For 12 crystals of three elements, the minimum direct gaps were calculated with PBE+D3(BJ) using VASP 6.6.1, and the results are collected in the table below. Before these calculations, all structures were relaxed using r2SCAN. Unlike the other columns, the mean atomic mass was not calculated. It is fixed by the formula of each crystal.

```
crystal	minimum direct gap (eV)	mean atomic mass (u)
In4Te5S (Cm)	0.594	113
In4Te5O (Cm)	0.686	111
Cs5NaSe3 (P-62m)	1.196	103
In3AsP2 (P3m1)	0.170	80
Ba4Se3S5 (P1)	1.237	79
Rb5NaSe3 (P-62m)	1.094	76
KGaSe2 (I-42d)	1.813	67
ZnCd3S4 (Cm)	1.267	66
Ga3AsP2 (P3m1)	1.214	58
Be4Se3S5 (P1)	0.868	36
MgGa2O4 (Imma)	2.773	33
NaHO (P2_1/m)	3.098	13
```

- There is a general tendency for the minimum direct gap to fall as the mean atomic mass rises: a higher mean atomic mass mostly goes with a smaller minimum direct gap.
- The trend does not hold everywhere. Compare Ba4Se3S5 and Be4Se3S5, with a mean atomic mass of 79 u and 36 u respectively. Although Ba4Se3S5 has the higher mean atomic mass, its minimum direct gap of 1.237 eV is larger than the 0.868 eV found for Be4Se3S5.
- Of the crystals in the table, 3 contain oxygen. Their mean minimum direct gap is 2.186 eV, whereas that of the rest is 1.050 eV.
- The largest minimum direct gap here is that of NaHO, 3.098 eV, and the smallest is found for In3AsP2, 0.170 eV.